# Computed density of states near the Fermi level and Fermi velocity for a set of crystals of space group Pmm2

Using GPAW, we computed the density of states near the Fermi level and Fermi velocity of 12 crystals of space group Pmm2 at the PBE level. The results are listed in the table. The crystal structures used in these calculations had been relaxed beforehand with r2SCAN. The mean atomic mass is determined by the composition and is therefore not an outcome of the calculations.

| crystal | mean atomic mass (u) | DOS within 0.2 eV of the Fermi level (states/eV per atom) | mean Fermi velocity (×10⁵ m/s) |
|---|---|---|---|
| Ag3Sb | 111.34 | 0.294 | 8.8 |
| TiTaSi2 | 71.25 | 0.411 | 6.2 |
| TiWSi2 | 71.97 | 0.418 | 5.8 |
| HfMoSi2 | 82.65 | 0.451 | 5.4 |
| TiMoSi2 | 50.00 | 0.470 | 5.1 |
| ZrMoSi2 | 60.84 | 0.491 | 5.1 |
| TiVSi2 | 38.74 | 0.588 | 4.5 |
| TiAl3 | 32.20 | 0.665 | 4.5 |
| TaWSiC | 101.22 | 0.425 | 4.0 |
| NbWSiC | 79.21 | 0.461 | 4.0 |
| WMoSiC | 79.97 | 0.474 | 3.8 |
| TiWSiC | 67.95 | 0.755 | 2.6 |

For the majority of entries, a crystal whose density of states near the Fermi level is higher than that of another has a lower Fermi velocity. This trend is not without exceptions. ZrMoSi2 has a higher density of states near the Fermi level than TaWSiC (0.491 states/eV per atom against 0.425 states/eV per atom), yet its Fermi velocity is higher (5.1 ×10⁵ m/s against 4.0 ×10⁵ m/s).